This table collects the minimum optical phonon frequency, maximum zone-centre phonon frequency without LO shift and mean nearest-neighbour distance of 16 crystals that contain molybdenum. Each value was calculated in MACE 0.3.16 with MACE-MPA-0.

| crystal | min. optical phonon at Γ (cm⁻¹) | max. phonon at Γ, no LO shift (cm⁻¹) | mean nearest-neighbour distance (Å) |
|---|---|---|---|
| W2MoO9 (P-3m1) | -146.02 | 998 | 1.927 |
| Mg2CrMoO8 (I-4m2) | -44.74 | 932 | 1.791 |
| Li3ScMo2As2O14 (P-1) | 72.43 | 900 | 1.819 |
| MoTe3O12 (Im-3m) | -171.09 | 881 | 1.910 |
| MoTeSeO9 (Amm2) | -344.87 | 810 | 1.866 |
| HfTiMoO6 (Imm2) | -104.59 | 629 | 2.138 |
| WMo3N4 (P-6m2) | 102.93 | 621 | 2.159 |
| VMoN2 (P-6m2) | 96.69 | 569 | 2.124 |
| Hf3MoN2 (Imm2) | 88.00 | 527 | 2.160 |
| ZrTi2MoN4 (P4/mmm) | 95.66 | 509 | 2.114 |
| Zr3MoN2 (Imm2) | 97.15 | 471 | 2.178 |
| NbMo2Si6 (C222) | 163.11 | 408 | 2.562 |
| Ti3CoRuMo (P4mm) | 82.93 | 293 | 2.649 |
| NiCuPtMo9 (P4mm) | 67.11 | 218 | 2.722 |
| Mn6CoMo (P-6m2) | 56.78 | 187 | 2.426 |
| VMoTe2 (P-3m1) | -83.84 | 162 | 2.739 |

The largest mean nearest-neighbour distance in the table belongs to VMoTe2 (2.739 Å), the smallest to Mg2CrMoO8 (1.791 Å). A crystal with a higher maximum zone-centre phonon frequency without LO shift usually has a smaller mean nearest-neighbour distance, with some exceptions.

WMo3N4 and ZrTi2MoN4 run against this tendency. WMo3N4 has the higher maximum zone-centre phonon frequency without LO shift of the two (621 cm⁻¹ and 509 cm⁻¹), while its mean nearest-neighbour distance is larger (2.159 Å and 2.114 Å). The trend also fails for W2MoO9 relative to Li3ScMo2As2O14. Although the maximum zone-centre phonon frequency without LO shift of W2MoO9, at 998 cm⁻¹, is higher than the 900 cm⁻¹ of Li3ScMo2As2O14, the mean nearest-neighbour distance of W2MoO9 is larger, with 1.927 Å compared with 1.819 Å.

A negative entry among the phonon frequencies marks an imaginary frequency. The corresponding structure cannot be stable in this arrangement.